The maximum atomic spin moments of 15 crystals that contain vanadium were calculated with PBE in FLEUR and are gathered in the table that follows. The geometries are taken from an earlier relaxation carried out with PBEsol. The column of mean atomic masses is derived from the formulas and is independent of the calculations.

| crystal | structure | max. spin moment of an atom (μB) | mean atomic mass (u) |
|---|---|---|---|
| TaVTe4 | P2/m | 1.288 | 124 |
| VNiPt | P4/nmm | 0.493 | 102 |
| ZrVIrSi2 | I-4m2 | 1.529 | 78 |
| TaVCo6 | Cmmm | 1.016 | 73 |
| VNi2Pd3Si3 | Amm2 | 0.843 | 64 |
| Ba2TaVO6 | P4/mmm | 1.479 | 60 |
| VCo8Si2Ge | Pm | 0.464 | 54 |
| VFe2 | CdI2 type | 1.008 | 54 |
| LiVSe2 | R-3m | 1.844 | 54 |
| Nb2VN3 | Immm | 0.972 | 46 |
| HfTi2VO8 | Cmm2 | 0.814 | 38 |
| Sr2VMnO6 | P4/mmm | 2.559 | 38 |
| NbVO4 | Pc | 1.455 | 35 |
| VC | WC type | 0.462 | 31 |
| TiV3O8 | P2/m | 1.001 | 27 |

Across these crystals, knowing the mean atomic mass says little about the maximum atomic spin moment. The largest maximum atomic spin moment in the set belongs to Sr2VMnO6 (2.559 μB), and the smallest belongs to VC (0.462 μB).